For 13 crystals that contain vanadium, the net spin moment per atom, density of states near the Fermi level and density were computed with r2SCAN using VASP, and the results are collected in the following table.

```
crystal    structure  net moment per atom (μB)  DOS within 0.2 eV of the Fermi level (states/eV per atom)  density (g/cm³)
VPt3      Cu3Au type                     0.324                                                       0.94           17.795
TaVN2         P4/mmm                     0.515                                                       0.50           10.688
Zr2HfVN4        C2/m                     0.214                                                       0.20            8.559
Zr2HfVN4        Pmm2                     0.271                                                       0.27            8.529
TaV2MoO6          R3                     0.299                                                       0.41            7.367
RbV2BiO6       I-42m                     0.200                                                       0.32            7.078
VInAsN          P3m1                     0.293                                                       0.45            5.780
Sr2VO4        I4/mmm                     0.143                                                       0.28            5.243
V2O3            R-3c                     0.800                                                       0.51            4.949
TiVP2           Imm2                     0.202                                                       0.56            4.632
VO2         I4_1/amd                     0.333                                                       0.41            4.245
VCl        rock salt                     1.939                                                       0.84            3.778
VSi3C4          P3m1                     0.103                                                       0.17            3.570
```

Of the crystals listed, VCl has the largest net spin moment per atom, 1.939 μB, and VSi3C4 has the smallest net spin moment per atom, 0.103 μB. The net spin moments per atom roughly follow the densities of states near the Fermi level, with the larger net spin moments per atom found mostly among the crystals of higher density of states near the Fermi level. A counterexample is TiVP2, whose density of states near the Fermi level (0.56 states/eV per atom) is higher than that of VO2 (0.41 states/eV per atom) but whose net spin moment per atom (0.202 μB) is smaller than the value for VO2 (0.333 μB).